Table of maximum gap near the Fermi level and maximum atomic spin moment for point defects in crystals that contain gallium

We ran PBE calculations in GPAW for 10 point defects in crystals that contain gallium. The table shows the resulting maximum gap near the Fermi level and maximum atomic spin moment. We did not relax the structures again here. They had already been relaxed with PBEsol.

```
crystal     crystal structure                                                             defect  max. gap near the Fermi level (eV)  max. spin moment of an atom (μB)
GaAlP2                   P3m1                   Al-on-P antisite (site 4 of 6), cell of 36 atoms                                0.57                              0.01
AlGa3O6                    Cm                                                           16.7% Zn                                2.69                              0.10
AlGaInP3                 Imm2                                       In vacancy, cell of 29 atoms                                1.21                              0.10
Al3GaO6                    R3                                         Zn-doped, cell of 40 atoms                                4.64                              0.11
Al2Ga3AsP4                 Cm                          P vacancy (site 3 of 4), cell of 29 atoms                                0.82                              0.11
GaAl3N4                 P-42m  Pb-doped, −3% biaxial strain in the (001) plane, cell of 32 atoms                                2.00                              0.14
Al5GaN6                  P31m                                                            5.56% C                                3.32                              0.17
GaInN2                 Pmc2_1                                       In vacancy, cell of 31 atoms                                0.27                              0.23
AlGaIn2O6                  Cm                         In vacancy (6-fold site), cell of 29 atoms                                1.70                              0.36
GaInO3                    R3c                                                             25% Mo                                2.19                              2.28
```

Of all entries, Zn-doped Al3GaO6 has the largest maximum gap near the Fermi level, 4.64 eV. The In vacancy in GaInN2 has the smallest one, 0.27 eV. In these crystals, maximum atomic spin moment and maximum gap near the Fermi level do not appear to be related in any clear way. Among the entries, 3 contain phosphorus. Their maximum gap near the Fermi level averages 0.87 eV, while the other crystals average 2.40 eV.